This table covers 10 crystals that contain scandium. The columns give density of states near the Fermi level, shear modulus and density, calculated with LDA using GPAW 26.7.0.

```json
[
  {"crystal": "Sc3InC", "structure": "Pm-3m", "DOS within 0.2 eV of the Fermi level (states/eV per atom)": 0.154, "shear modulus (GPa)": 92, "density (g/cm³)": 4.93},
  {"crystal": "ScSb", "structure": "rock salt", "DOS within 0.2 eV of the Fermi level (states/eV per atom)": 0.185, "shear modulus (GPa)": 41, "density (g/cm³)": 5.87},
  {"crystal": "ScB2", "structure": "P6/mmm", "DOS within 0.2 eV of the Fermi level (states/eV per atom)": 0.305, "shear modulus (GPa)": 212, "density (g/cm³)": 3.85},
  {"crystal": "ScGaCu2", "structure": "Heusler", "DOS within 0.2 eV of the Fermi level (states/eV per atom)": 0.327, "shear modulus (GPa)": 48, "density (g/cm³)": 7.32},
  {"crystal": "ScInCu2", "structure": "Heusler", "DOS within 0.2 eV of the Fermi level (states/eV per atom)": 0.346, "shear modulus (GPa)": 55, "density (g/cm³)": 7.87},
  {"crystal": "ScAlCu2", "structure": "Heusler", "DOS within 0.2 eV of the Fermi level (states/eV per atom)": 0.380, "shear modulus (GPa)": 58, "density (g/cm³)": 5.94},
  {"crystal": "ScPd2Sn", "structure": "Heusler", "DOS within 0.2 eV of the Fermi level (states/eV per atom)": 0.479, "shear modulus (GPa)": 36, "density (g/cm³)": 9.41},
  {"crystal": "ScAg3C", "structure": "Pm-3m", "DOS within 0.2 eV of the Fermi level (states/eV per atom)": 0.820, "shear modulus (GPa)": 39, "density (g/cm³)": 8.23},
  {"crystal": "ScZn", "structure": "CsCl type", "DOS within 0.2 eV of the Fermi level (states/eV per atom)": 0.995, "shear modulus (GPa)": 49, "density (g/cm³)": 5.31},
  {"crystal": "ScCd", "structure": "CsCl type", "DOS within 0.2 eV of the Fermi level (states/eV per atom)": 1.079, "shear modulus (GPa)": 36, "density (g/cm³)": 6.45}
]
```

The shear modulus in ScAlCu2 58 GPa, ScGaCu2 48 GPa, ScInCu2 55 GPa is not monotonic. Yet only one element changes, down its group. Crystals with a higher density mostly have a lower shear modulus. One exception involves ScInCu2 and ScSb. Of the two, ScInCu2 has the higher density, 7.87 g/cm³ to 5.87 g/cm³. Its shear modulus, at 55 GPa, is higher than the 41 GPa of ScSb.